Below are 12 films with (001) faces with their ionisation energy, minimum direct gap and electron affinity. Each value was computed in VASP 6.6.1 at the revTPSS level. The crystal structures were relaxed beforehand with r2SCAN.

| crystal | crystal structure | film | ionisation energy (eV) | minimum direct gap (eV) | electron affinity (eV) |
|---|---|---|---|---|---|
| SnO2(001) | P4_2/mnm | 4.8 Å | 6.2 | 0.972 | 5.5 |
| NaIO4(001) | I4_1/a | 5.9 Å | 8.3 | 2.824 | 5.5 |
| SiGeO4(001) | P-42_1m | 5.6 Å | 8.0 | 3.446 | 4.8 |
| Pb3Se2S(001) | Immm | 19.2 Å | 4.5 | 0.310 | 4.2 |
| AlSiP3(001) | Pnma | 6.1 Å | 5.2 | 1.545 | 3.9 |
| CaMoO4(001) | I4_1/a | 11.3 Å | 7.4 | 3.468 | 3.9 |
| Ag4WO4(001) | I4/mmm | 4.8 Å | 5.2 | 1.420 | 3.7 |
| MgTi2O5(001) | Cmcm | 15.0 Å | 6.0 | 2.791 | 3.6 |
| PbS(001) | rock salt | 6.0 Å | 4.5 | 1.837 | 2.7 |
| SrS(001) | rock salt | 17.9 Å | 4.6 | 2.534 | 2.0 |
| PbF2(001) | Pnma | 11.5 Å | 6.3 | 4.708 | 1.8 |
| CsClO4(001) | F-43m | 16.2 Å | 7.1 | 5.985 | 1.1 |

Of all entries, CsClO4(001) shows the largest minimum direct gap, 5.985 eV. At the other end is Pb3Se2S(001), with 0.310 eV. In most cases, where the minimum direct gap is larger, the ionisation energy is higher. Not all pairs follow the trend. SrS(001) has a larger minimum direct gap than SnO2(001) (2.534 eV vs. 0.972 eV). Its ionisation energy is lower, though: 4.6 eV vs. 6.2 eV. Among the 3 crystals that contain sulfur, the mean minimum direct gap is 1.560 eV. Among the others it is 3.018 eV.